Logged here are 9 oxygen vacancies with their maximum atomic spin moment and maximum shift of a host atom, computed at the r2SCAN+rVV10 level using the unnamed code.

```json
[
  {"crystal": "MoO3", "crystal structure": "P2_1/m", "defect": "O vacancy (site 2 of 3), cell of 31 atoms", "max. spin moment of an atom (μB)": 0.000, "max. shift of a host atom (Å)": 0.176},
  {"crystal": "ZrTi3O8", "crystal structure": "P2/m", "defect": "O vacancy (site 2 of 4), cell of 47 atoms", "max. spin moment of an atom (μB)": 0.252, "max. shift of a host atom (Å)": 0.300},
  {"crystal": "Mg6NiO8", "crystal structure": "Fm-3m", "defect": "O vacancy (6-fold site), cell of 59 atoms", "max. spin moment of an atom (μB)": 0.515, "max. shift of a host atom (Å)": 0.151},
  {"crystal": "NbVO5", "crystal structure": "Cm", "defect": "O vacancy (next to 1 Nb and 2 V), cell of 27 atoms", "max. spin moment of an atom (μB)": 0.748, "max. shift of a host atom (Å)": 2.539},
  {"crystal": "Mg2VO3", "crystal structure": "Immm", "defect": "O vacancy (site 2 of 2), cell of 47 atoms", "max. spin moment of an atom (μB)": 2.275, "max. shift of a host atom (Å)": 0.107},
  {"crystal": "CoMoTeO6", "crystal structure": "–", "defect": "O vacancy (1-fold site), sheet, cell of 35 atoms", "max. spin moment of an atom (μB)": 2.633, "max. shift of a host atom (Å)": 3.189},
  {"crystal": "MgMnTeO6", "crystal structure": "P312", "defect": "O vacancy, cell of 26 atoms", "max. spin moment of an atom (μB)": 2.788, "max. shift of a host atom (Å)": 0.246},
  {"crystal": "Mn2O3", "crystal structure": "Ia-3", "defect": "O vacancy, cell of 39 atoms", "max. spin moment of an atom (μB)": 3.738, "max. shift of a host atom (Å)": 0.235},
  {"crystal": "MnO", "crystal structure": "R-3m", "defect": "O vacancy, cell of 27 atoms", "max. spin moment of an atom (μB)": 4.159, "max. shift of a host atom (Å)": 0.069}
]
```

Of the crystals listed, the O vacancy in CoMoTeO6 has the largest maximum shift of a host atom, at 3.189 Å, whilst the O vacancy in MnO has the smallest, at 0.069 Å. No obvious pattern links the maximum shift of a host atom of these crystals to their maximum atomic spin moment.